Calculated formation energy, density of states near the Fermi level and degree of spin polarisation near the Fermi level of crystals of space group P4mm that contain platinum

The table below lists the formation energy, density of states near the Fermi level and degree of spin polarisation near the Fermi level of 21 crystals of space group P4mm that contain platinum, all calculated at the PBE level with GPAW 26.7.0.

<table>
<tr><th>crystal</th><th>formation energy (eV/atom)</th><th>DOS within 0.2 eV of the Fermi level (states/eV per atom)</th><th>degree of spin polarisation (%)</th></tr>
<tr><td>TiCoCuPt</td><td>−0.415</td><td>0.44</td><td>23</td></tr>
<tr><td>TiFeCoPt</td><td>−0.341</td><td>0.91</td><td>69</td></tr>
<tr><td>MnPdPt2</td><td>−0.151</td><td>1.13</td><td>11</td></tr>
<tr><td>AlCoAgPt</td><td>−0.149</td><td>0.93</td><td>56</td></tr>
<tr><td>TaCoPtRu</td><td>−0.149</td><td>1.04</td><td>5</td></tr>
<tr><td>Fe2CoNi2Pt5</td><td>−0.147</td><td>1.08</td><td>51</td></tr>
<tr><td>MnFeCo3Pt3</td><td>−0.126</td><td>0.99</td><td>40</td></tr>
<tr><td>FeNiPtMo</td><td>−0.118</td><td>0.84</td><td>31</td></tr>
<tr><td>FeNiPtW</td><td>−0.081</td><td>0.81</td><td>36</td></tr>
<tr><td>Mn2ZnPt</td><td>−0.074</td><td>0.62</td><td>55</td></tr>
<tr><td>FeNi2Pt</td><td>−0.068</td><td>1.18</td><td>64</td></tr>
<tr><td>Fe2Co2NiPt</td><td>−0.056</td><td>0.71</td><td>57</td></tr>
<tr><td>CrFeNiPt</td><td>−0.048</td><td>0.96</td><td>12</td></tr>
<tr><td>FeCo3Ni3Pt</td><td>−0.044</td><td>1.13</td><td>67</td></tr>
<tr><td>CoNiPdPt</td><td>−0.026</td><td>1.17</td><td>65</td></tr>
<tr><td>MnCo2Pt</td><td>−0.021</td><td>1.16</td><td>16</td></tr>
<tr><td>Ni2PdPt</td><td>−0.012</td><td>1.37</td><td>58</td></tr>
<tr><td>MnCoNiPt</td><td>−0.003</td><td>1.40</td><td>1</td></tr>
<tr><td>CoNiCuPt</td><td>0.024</td><td>1.00</td><td>57</td></tr>
<tr><td>Co2NiCu4Pt</td><td>0.038</td><td>0.75</td><td>53</td></tr>
<tr><td>Co2Cu4PtRu</td><td>0.080</td><td>0.76</td><td>28</td></tr>
</table>

As far as these crystals are concerned, the formation energy and the degree of spin polarisation near the Fermi level seem to vary independently. The 5 crystals that contain manganese have a mean degree of spin polarisation near the Fermi level of 25 %, the remainder one of 46 %.